Table of minimum direct gap, effective electron mass and effective hole mass for crystals that contain germanium

Listed are 17 crystals that contain germanium with their minimum direct gap, effective electron mass and effective hole mass, all calculated with LDA as implemented in PySCF. Structures used here come from an earlier relaxation with rev-vdW-DF2.

```
crystal            minimum direct gap (eV)  electron mass (mₑ)  hole mass (mₑ)
Ge3SnO4 (Pm)                          1.56                0.59           0.582
Sc4GeTe7 (P-3m1)                      0.98                0.59           0.382
Ge2SbAsS5 (P3m1)                      0.47                0.53           1.086
Sc2Ge2Te5 (P-3m1)                     0.57                0.44           0.570
Ge3Sn5O8 (Cm)                         1.50                0.36           1.592
Ge3SnTeSe3 (Pm)                       0.52                0.34           0.325
Ge2SeS (Pmn2_1)                       1.00                0.27           0.294
Ge7SnTe3Se5 (Pm)                      0.49                0.25           0.270
Ge4SeS3 (Pm)                          1.06                0.25           0.441
Ge2SeS (P2_1/m)                       0.97                0.24           0.442
Ge8Se7S (Cm)                          0.84                0.23           0.352
Ge4Se3S (Pm)                          0.92                0.22           0.498
Ge3SnSe4 (Pm)                         0.76                0.22           0.347
GeSnSe2 (P2_1/m)                      0.69                0.20           0.228
Ge2Bi3SbTe8 (Pm)                      0.43                0.12           0.066
GeBi4Te7 (P-3m1)                      0.36                0.11           0.069
GeBiSbTe4 (R3m)                       0.35                0.09           0.058
```

A larger effective electron mass generally goes with a larger effective hole mass across these crystals. Ge3SnTeSe3 and Ge4Se3S go against this tendency: Ge3SnTeSe3 has the larger effective electron mass (0.34 mₑ against 0.22 mₑ), yet its effective hole mass is smaller (0.325 mₑ against 0.498 mₑ). The mean effective electron mass is 0.11 mₑ for the 3 crystals that contain bismuth and 0.34 mₑ for all others.